**Computed density, lattice parameter a, lattice parameter b and band gap for crystals of space group I2_12_12_1**

The table lists the density, lattice parameter a, lattice parameter b and band gap of 17 crystals of space group I2_12_12_1, calculated with PBE in the unnamed code.

| crystal | density (g/cm³) | a (Å) | b (Å) | band gap (eV) |
|---|---|---|---|---|
| In2SbAs | 5.4 | 6.4196 | 6.4229 | 0.00 |
| GaInSbAs | 5.3 | 6.2040 | 6.2050 | 0.00 |
| CdSnAsP | 5.0 | 6.0545 | 6.1214 | 0.00 |
| In4AsP3 | 4.8 | 6.0157 | 6.0171 | 0.18 |
| ZnSnSbP | 5.1 | 5.9995 | 6.0409 | 0.00 |
| AlGaSbAs | 4.6 | 5.9818 | 5.9860 | 0.55 |
| GaAuAsCl | 5.6 | 5.9188 | 6.6252 | 0.26 |
| InCuPI | 5.0 | 5.8701 | 6.1125 | 0.28 |
| GaInAsP | 4.8 | 5.8530 | 5.8566 | 0.30 |
| GaCuAsCl | 4.4 | 5.7941 | 5.9549 | 0.21 |
| AlGaAsP | 3.8 | 5.6233 | 5.6236 | 1.32 |
| ZnGeAsP | 4.6 | 5.5927 | 5.6398 | 0.55 |
| Al4AsP3 | 2.7 | 5.5618 | 5.5625 | 1.54 |
| V2CoNiSiGe | 6.4 | 5.4951 | 5.4957 | 0.00 |
| GaCuSeS | 4.9 | 5.4938 | 5.5317 | 0.32 |
| GaInAsN | 5.8 | 5.3739 | 5.4229 | 0.00 |
| CoNi5CuPt | 10.8 | 5.1099 | 5.1100 | 0.00 |

Of the crystals listed, CoNi5CuPt has the highest density, at 10.8 g/cm³, and Al4AsP3 the lowest density, at 2.7 g/cm³. On the whole, the band gap falls as the density rises, though not in every case. An exception is GaAuAsCl: its density is higher than that of CdSnAsP (5.6 g/cm³ against 5.0 g/cm³), yet its band gap is larger (0.26 eV against 0.00 eV). Averaged over the 3 crystals that contain aluminium, the density is 3.7 g/cm³, against 5.6 g/cm³ for the rest. Band gaps calculated with PBE are usually smaller than measured ones.